## Outward shift of the neighbours and maximum shift of a host atom in palladium vacancies

This table gives calculated values of the outward shift of the neighbours and maximum shift of a host atom for 16 palladium vacancies. The calculations were carried out with PBEsol in VASP 6.6.1.

```
crystal	crystal structure	defect	mean outward shift of neighbours (Å)	max. shift of a host atom (Å)
Pd3Pb2S2	R-3m	Pd vacancy, cell of 27 atoms	-0.2	0.351
MnPd	CsCl type	Pd vacancy, cell of 31 atoms	-0.1	0.121
FePdSi4	R-3m	Pd vacancy, cell of 23 atoms	-0.1	0.072
Zn3Pd	P-6m2	Pd vacancy, cell of 35 atoms	-0.1	0.095
NiPd	WC type	Pd vacancy, cell of 35 atoms	-0.1	0.065
Pd	hcp	Pd vacancy, cell of 35 atoms	0.0	0.053
Al3Pd5	Pbam	Pd vacancy (next to 5 Al and 7 Pd), cell of 31 atoms	0.0	0.144
Ni2Pd	P-3m1	Pd vacancy, cell of 26 atoms	0.0	0.061
CuPd3	I4/mmm	Pd vacancy (site 1 of 2), cell of 31 atoms	0.0	0.081
ScPd3	Cu3Au type	Pd vacancy, cell of 31 atoms	0.0	0.048
Pd2TeSe3	Pc	Pd vacancy (next to 4 Se and 2 Te), cell of 23 atoms	0.0	0.117
AuPd	R-3m	Pd vacancy, +0.75% biaxial strain in the (0001) plane, cell of 31 atoms	0.0	0.050
Pd5PtSi3	Amm2	Pd vacancy (site 3 of 3), cell of 26 atoms	0.0	0.181
CoPdO2	R-3m	Pd vacancy, cell of 27 atoms	0.0	0.023
PdSeS	P2_1/c	Pd vacancy (next to 4 S), cell of 23 atoms	0.1	0.270
K2PdH4	I4/mmm	Pd vacancy, cell of 34 atoms	0.7	1.611
```

In this set, the Pd vacancy in K2PdH4 stands at the top in maximum shift of a host atom, with 1.611 Å, and the Pd vacancy in CoPdO2 at the bottom, with 0.023 Å. The outward shift of the neighbours does not follow the maximum shift of a host atom in any evident way here.